We calculated the mean nearest-neighbour distance and Young's modulus of 11 crystals that contain silicon with PET-OMat-S, running the calculations in UPET. The table gathers the results.

\begin{tabular}{lrrr}
\hline
crystal & structure & mean nearest-neighbour distance (Å) & Young's modulus (GPa) \\
\hline
Ta3Si2Ge4 & C2 & 2.635 & 253.7 \\
HfTaSiGe & Pmn2\_1 & 2.634 & 150.8 \\
TiNbSiGe & Cm & 2.611 & 146.3 \\
ZrHfSi3Ge & Cm & 2.603 & 183.6 \\
Nb3Co3SiGe2 & P-62m & 2.467 & 224.4 \\
Si2Ge3Sn & Cm & 2.448 & 100.4 \\
Ni2IrSi6 & Immm & 2.363 & 109.2 \\
Ni3IrSi2Ge2 & Pm & 2.356 & 167.2 \\
CoPtRuSi6 & Imm2 & 2.349 & 148.0 \\
Al3Co4Si & R3 & 2.338 & 216.3 \\
Si5PbN8 & R-3m & 1.869 & 431.4 \\
\hline
\end{tabular}

Start by finding the ends of the range. Si5PbN8 has the highest Young's modulus in the table, 431.4 GPa, and Si2Ge3Sn has the lowest Young's modulus, 100.4 GPa. For mean nearest-neighbour distance and Young's modulus, this table shows no clear relation.